Listed are 8 films that contain antimony together with their mean nearest-neighbour distance, density of states near the Fermi level, surface energy and band gap. The numbers come from calculations with PBE, run in VASP.

| crystal | crystal structure | film | mean nearest-neighbour distance (Å) | DOS within 0.2 eV of the Fermi level (states/eV per atom) | surface energy (J/m²) | band gap (eV) |
|---|---|---|---|---|---|---|
| NiSb2(100) | Pnnm | 5.2 Å | 2.45 | 0.75 | 1.1 | 0.0 |
| La2Sb(100) | I4/mmm | 7.0 Å | 3.31 | 1.61 | 0.8 | 0.0 |
| MnNiSb(110) | half-Heusler | 4.2 Å | 2.43 | 0.66 | 1.2 | 0.0 |
| FeSb2(010) | Pnnm | 16.3 Å | 2.57 | 0.84 | 0.9 | 0.0 |
| InNi4Sb(11-20) | P-6m2 | 6.4 Å | 2.56 | 0.95 | 1.0 | 0.0 |
| In2SbP(11-20) | R-3m | 4.0 Å | 2.64 | 0.29 | 0.4 | 0.0 |
| TaCoSb(110) | half-Heusler | 6.3 Å | 2.52 | 0.57 | 1.1 | 0.0 |
| AlNi2Sb(100) | Pmn2_1 | 7.7 Å | 2.46 | 0.48 | 1.2 | 0.0 |

The mean nearest-neighbour distance mostly runs against the surface energy. Crystals whose surface energy is higher generally show a smaller mean nearest-neighbour distance. The trend does not hold for La2Sb(100) compared with In2SbP(11-20). Although La2Sb(100) has the higher surface energy, 0.8 J/m² against 0.4 J/m², its mean nearest-neighbour distance of 3.31 Å is larger than the 2.64 Å of In2SbP(11-20).